Point defects in crystals that contain silicon: calculated maximum atomic spin moment and change in volume per atom

Here we present maximum atomic spin moment and change in volume per atom for 7 point defects in crystals that contain silicon, all calculated with r2SCAN in the unnamed code.

| crystal | crystal structure | defect | max. spin moment of an atom (μB) | change in volume (%) |
|---|---|---|---|---|
| FeCo2Si | Heusler | Sn-doped, cell of 32 atoms | 3.15 | 2.67 |
| SrSiO3 | C2/c | Sb-doped, cell of 30 atoms | 0.28 | 2.41 |
| ZnAg2SiTe4 | I-4 | 20% Sb | 0.12 | 2.00 |
| Mg2SiO4 | P-3m1 | 12.5% In | 0.28 | 1.94 |
| SiC | wurtzite | 4.17% Au | 0.43 | 1.92 |
| MgZnSi2N4 | Pc | C-doped, cell of 32 atoms | 0.37 | 1.12 |
| SiO2 | I-42d | 6.25% Fe | 3.10 | 0.24 |

We find no clear connection between the change in volume per atom and the maximum atomic spin moment in this set. Among these crystals, Sn-doped FeCo2Si has the largest change in volume per atom (2.67 %) and SiO2 with 6.25% Fe the smallest (0.24 %).